**Volume per atom and band gap in a set of crystals of space group P1**

For 13 crystals of space group P1, the volume per atom and band gap were calculated with PBEsol using VASP 6.6.1. The results are collected in the following table.

| crystal | volume per atom (Å³) | band gap (eV) |
|---|---|---|
| SiGe10Pb | 21.148 | 0.000 |
| Hg4TeSeS2 | 28.504 | 0.000 |
| AlGa2InSb3P | 27.883 | 0.000 |
| TaNb2W3 | 16.492 | 0.000 |
| AlGa6InAs2P6 | 21.375 | 1.218 |
| HfV3Se8 | 19.996 | 0.000 |
| SiGeO4 | 15.693 | 4.220 |
| Al2GaInP4 | 21.499 | 1.197 |
| Al5Ga3C2O8 | 12.945 | 3.423 |
| Al5SbAs2P2 | 22.989 | 1.144 |
| ZrSi2GeN4O2 | 13.668 | 3.321 |
| Be2SiSnSb3As | 24.453 | 0.000 |
| La3Y3TaNbO14 | 13.725 | 3.156 |

As a rule, though not without exceptions, a larger band gap is accompanied by a smaller volume per atom. A counterexample is provided by Al2GaInP4 and TaNb2W3. The former has the larger band gap, 1.197 eV as opposed to 0.000 eV, but the larger volume per atom, 21.499 Å³ as opposed to 16.492 Å³. The largest volume per atom in the table belongs to Hg4TeSeS2 (28.504 Å³), whereas the smallest volume per atom is found for Al5Ga3C2O8 (12.945 Å³). Separating out the 4 crystals that contain oxygen gives a mean volume per atom of 14.008 Å³ for this subset and 22.704 Å³ for the others.

The band gaps reported here are from PBEsol, which usually gives smaller values than measurement.